Calculated surface energy and work function of 11 films that contain lanthanum (PBEsol, the unnamed code).

| crystal | crystal structure | film | surface energy (J/m²) | work function (eV) |
|---|---|---|---|---|
| La3Pb7(100) | Cmmm | 7.1 Å | 0.8 | 3.7 |
| LaNiBi(110) | half-Heusler | 7.0 Å | 1.1 | 3.4 |
| LaCoSi(100) | P4/nmm | 8.0 Å | 1.3 | 3.1 |
| LaCuAuGe2(100) | I-4m2 | 8.5 Å | 1.3 | 4.0 |
| LaSb(001) | rock salt | 16.4 Å | 0.6 | 3.9 |
| Ba3LaAs2(100) | Immm | 4.7 Å | 0.4 | 2.3 |
| LaPt2SiGe(010) | Pmm2 | 10.8 Å | 1.2 | 4.1 |
| LaAs(001) | rock salt | 15.3 Å | 0.7 | 3.8 |
| LaLu(11-20) | WC type | 10.6 Å | 1.0 | 2.9 |
| LaMnAs(100) | P4/nmm | 4.0 Å | 1.2 | 2.9 |
| LaNiBP(100) | P4/nmm | 12.1 Å | 1.2 | 3.4 |

The work function ranges from 2.3 eV for Ba3LaAs2(100) to 4.1 eV for LaPt2SiGe(010). Surface energy and work function show no clear relation in this table. For the 3 crystals that contain arsenic, the work function averages 3.0 eV. The remaining crystals average 3.6 eV.